Calculation of density of states near the Fermi level and work function for films that contain aluminium

Below, 6 films that contain aluminium are listed together with their density of states near the Fermi level and work function, which were obtained from PBE calculations in CP2K. Before the values were calculated, the structures were relaxed with LDA.

<table>
<tr><th>crystal</th><th>crystal structure</th><th>film</th><th>DOS within 0.2 eV of the Fermi level (states/eV per atom)</th><th>work function (eV)</th></tr>
<tr><td>Li3AlMo2O6(100)</td><td>C2/m</td><td>9.0 Å</td><td>0.32</td><td>4.00</td></tr>
<tr><td>Al3Co(111)</td><td>Cu3Au type</td><td>8.6 Å</td><td>0.55</td><td>4.25</td></tr>
<tr><td>MnAl2Ni(110)</td><td>P4/mmm</td><td>3.9 Å</td><td>0.74</td><td>4.64</td></tr>
<tr><td>Al8Co3(100)</td><td>C2/m</td><td>12.1 Å</td><td>0.38</td><td>4.16</td></tr>
<tr><td>Al2CoCu(010)</td><td>Cmmm</td><td>14.0 Å</td><td>0.70</td><td>4.39</td></tr>
<tr><td>AlNi3Ge2(100)</td><td>–</td><td>8 Å, Al at the surface</td><td>0.55</td><td>4.24</td></tr>
</table>

The lowest density of states near the Fermi level was calculated for Li3AlMo2O6(100) and the highest for MnAl2Ni(110), with values of 0.32 states/eV per atom and 0.74 states/eV per atom respectively. A tendency is seen for the work function to rise with the density of states near the Fermi level: a higher density of states near the Fermi level mostly goes with a larger work function.